We calculated the elastic constant C11, lattice thermal conductivity at 300 K, elastic constant C12 and band gap for 9 crystals that contain bromine with PBEsol in VASP, and the results are listed below.

```
crystal    structure  C11 (GPa)  lattice thermal conductivity at 300 K (W/(m K))  C12 (GPa)  band gap (eV)
Cs2PtBr6       Fm-3m       17.7                                              0.3       7.94            1.3
SrBr2       fluorite       63.0                                              1.6      16.04            4.1
Sr2AsBr         R-3m       62.3                                              1.6      18.74            1.3
Sr2PBr          R-3m       67.6                                              1.9      19.61            1.4
Ca2AsBr         R-3m       71.6                                              1.6      22.18            1.3
Ca2PBr          R-3m       78.9                                              2.2      23.09            1.4
Li4BrN          R-3m       85.0                                              3.2      28.13            1.7
Sr2BrN          R-3m       95.8                                              3.2      30.55            1.8
LuBi2BrO4     P4/mmm      174.7                                              6.3      97.35            1.2
```

There is a tendency here: a higher elastic constant C11 usually goes along with a higher lattice thermal conductivity at 300 K. Here is one case that does not fit: the elastic constant C11 is 71.6 GPa for Ca2AsBr and 67.6 GPa for Sr2PBr, while the lattice thermal conductivity at 300 K is 1.6 W/(m K) for Ca2AsBr and 1.9 W/(m K) for Sr2PBr, so Ca2AsBr has the lower lattice thermal conductivity at 300 K of the two. The highest lattice thermal conductivity at 300 K belongs to LuBi2BrO4 (6.3 W/(m K)), and the lowest to Cs2PtBr6 (0.3 W/(m K)). Expect the PBEsol band gaps to be somewhat smaller than measured band gaps.